**Crystals that contain copper and their density and density of states near the Fermi level**

Each row is one of 16 crystals that contain copper. The columns give the density and density of states near the Fermi level. These were calculated in Quantum ESPRESSO with PBE.

```
crystal       structure  density (g/cm³)  DOS within 0.2 eV of the Fermi level (states/eV per atom)
AlCu2Ag            R-3m            7.732                                                       0.28
Be2Cu       cubic Laves            5.035                                                       0.15
AlCuTe2            R-3m            6.316                                                       0.47
Cd2CuAuPb2         F222           10.769                                                       0.35
YCoCuP2           I-4m2            6.307                                                       0.34
CuIr2            I4/mcm           17.794                                                       1.47
MgCu2SiSe4        P-3m1            4.434                                                       0.47
GaCu2IN2          I-4m2            6.902                                                       0.37
Cs2CuPdF6         Fm-3m            5.637                                                       0.41
Al3Cu3Pt2         P-6m2            9.115                                                       0.45
La2InCu2         P4/mbm            7.053                                                       0.77
InCu            WC type            8.150                                                       0.33
Al4CuRu            I422            4.881                                                       0.51
LaCu2Ge2         I4/mmm            7.427                                                       0.29
AlCu             P4/nmm            5.425                                                       0.37
AlNiCu2         Heusler            7.289                                                       0.42
```

The density of states near the Fermi level varies without a clear pattern as the density changes. The density of states near the Fermi level ranges from 0.15 states/eV per atom for Be2Cu to 1.47 states/eV per atom for CuIr2.